Table of defect formation energy, outward shift of the neighbours and maximum shift of a host atom for point defects in crystals that contain iodine

This table lists defect formation energy, outward shift of the neighbours and maximum shift of a host atom for 9 point defects in crystals that contain iodine. All values were calculated with SevenNet-l3i5 in SevenNet.

| crystal | crystal structure | defect | defect formation energy (eV) | mean outward shift of neighbours (Å) | max. shift of a host atom (Å) |
|---|---|---|---|---|---|
| Sr2TlAsI2 | P-6m2 | As vacancy, +0.75% biaxial strain in the (0001) plane, cell of 23 atoms | 1.39 | 0.279 | 0.7 |
| La2Al2I | P6_3/mmc | La-on-Al antisite, cell of 30 atoms | 2.08 | -0.408 | 0.7 |
| YCI | – | C vacancy, sheet, cell of 23 atoms | 0.44 | -0.636 | 0.6 |
| LiIO3 | P6_3 | Li vacancy, cell of 29 atoms | 4.32 | 0.140 | 0.4 |
| BaIBr | – | I vacancy, sheet, cell of 35 atoms | 1.76 | 0.362 | 0.4 |
| LaSc2S4I | P4/mmm | S vacancy, cell of 31 atoms | 2.21 | 0.199 | 0.3 |
| LiGaAsI | R3m | As vacancy, cell of 27 atoms | 2.34 | 0.007 | 0.3 |
| Na3I2Cl | P-3m1 | Na vacancy (next to 3 Cl and 3 I), cell of 23 atoms | 2.54 | 0.090 | 0.2 |
| Sr2H3I | P-3m1 | H vacancy (12-fold site), cell of 23 atoms | 0.34 | -0.037 | 0.2 |

The outward shift of the neighbours ranges from -0.636 Å for the C vacancy in YCI to 0.362 Å for the I vacancy in BaIBr. Sorting by outward shift of the neighbours gives no clear order in defect formation energy.

All defects are neutral. Their energies refer to atoms exchanged with the pure elements.